Ionisation energy, surface energy, electron affinity and band gap, computed for films that contain gallium

So what's in the table: 16 films that contain gallium, with ionisation energy, surface energy, electron affinity and band gap for each, worked out using PBEsol in GPAW 26.7.0.

```
crystal            crystal structure    film  ionisation energy (eV)  surface energy (J/m²)  electron affinity (eV)  band gap (eV)
LiGaS2(100)                   Pna2_1  13.1 Å                     6.1                   0.55                   3.622            2.4
GaAgSeS(010)                      Cc   4.1 Å                     6.1                   0.33                   3.782            2.3
AlGaIn2As4(010)                   Cm   4.2 Å                     5.3                   0.52                   3.696            1.6
GaInAs2(010)                      Cm   4.1 Å                     5.2                   0.49                   3.651            1.5
GaSb(11-20)                 wurtzite   4.3 Å                     5.1                   0.45                   3.853            1.3
GaIn3Sb2As2(010)                  Cm   4.4 Å                     5.0                   0.42                   3.737            1.2
GaAs(11-20)                 wurtzite  10.0 Å                     5.1                   0.60                   3.939            1.2
Ga2Te3(11-20)                   R-3m   4.1 Å                     5.4                   0.14                   4.348            1.1
AlGa5P6(010)                      Cm  11.5 Å                     5.4                   0.91                   4.327            1.0
AlGaAg2As2I2(100)                 C2  12.3 Å                     5.0                   0.42                   4.126            0.9
GaP(110)                 zinc blende  13.5 Å                     5.3                   0.93                   4.396            0.9
Ga3In2As5(100)                    C2  18.5 Å                     4.8                   0.83                   3.910            0.9
GaInN2(11-20)                   P3m1  10.1 Å                     5.5                   1.58                   4.686            0.8
AlGaS3(100)                     C2/m  22.7 Å                     6.2                   0.18                   5.385            0.8
GaCu2BSe4(100)                   I-4  10.8 Å                     5.3                   0.89                   5.101            0.2
Al2GaAs3(010)                   Imm2   6.0 Å                     5.2                   0.88                   4.966            0.2
```

Of the crystals listed, 3 contain sulfur. Their band gap averages 1.8 eV, against 1.0 eV for the remaining ones. Band gap and electron affinity mostly pull in opposite directions in this table. Ga2Te3(11-20) and Ga3In2As5(100) don't follow the trend. The band gap of Ga2Te3(11-20) is 1.1 eV, that of Ga3In2As5(100) 0.9 eV, yet Ga2Te3(11-20) has the larger electron affinity: 4.348 eV against 3.910 eV. Likewise, for GaAgSeS(010) and GaInAs2(010) the band gap is larger for GaAgSeS(010) (2.3 eV vs. 1.5 eV), while the electron affinity of GaAgSeS(010) is larger, 3.782 eV against 3.651 eV.